**Crystals of space group R3m: volume per atom, density and band gap**

The table lists 11 crystals of space group R3m together with their volume per atom, density and band gap, calculated with PBEsol+U in VASP.

| crystal | volume per atom (Å³) | density (g/cm³) | band gap (eV) |
|---|---|---|---|
| ZnAlGa3CdO8 | 10.7 | 6.03 | 2.323 |
| ScZnInO4 | 12.4 | 5.53 | 1.736 |
| Cd2TeS | 29.4 | 5.44 | 0.000 |
| ZnAl3GaCdO8 | 10.2 | 5.31 | 2.915 |
| Zn2TeS | 22.7 | 5.30 | 0.546 |
| ScZnGaO4 | 11.1 | 5.22 | 2.758 |
| ZnCdSeS | 23.1 | 5.20 | 0.692 |
| ZnAlSeN | 15.3 | 5.04 | 0.000 |
| ScZnAlO4 | 10.6 | 4.50 | 3.670 |
| ZnAlPSe | 21.1 | 3.98 | 2.029 |
| AlCuAsCl | 21.3 | 3.92 | 1.411 |

A relation between the density and the volume per atom is not apparent from these data. For any crystal, density follows from two quantities: the mean atomic mass and the volume per atom. Dividing the first, in u, by the second, in Å³, and multiplying by 1.6605 gives the density in g/cm³. With almost equal density, at 5.22 g/cm³ for ScZnGaO4 and 5.20 g/cm³ for ZnCdSeS, the two crystals differ distinctly in volume per atom, at 11.1 Å³ and 23.1 Å³ respectively.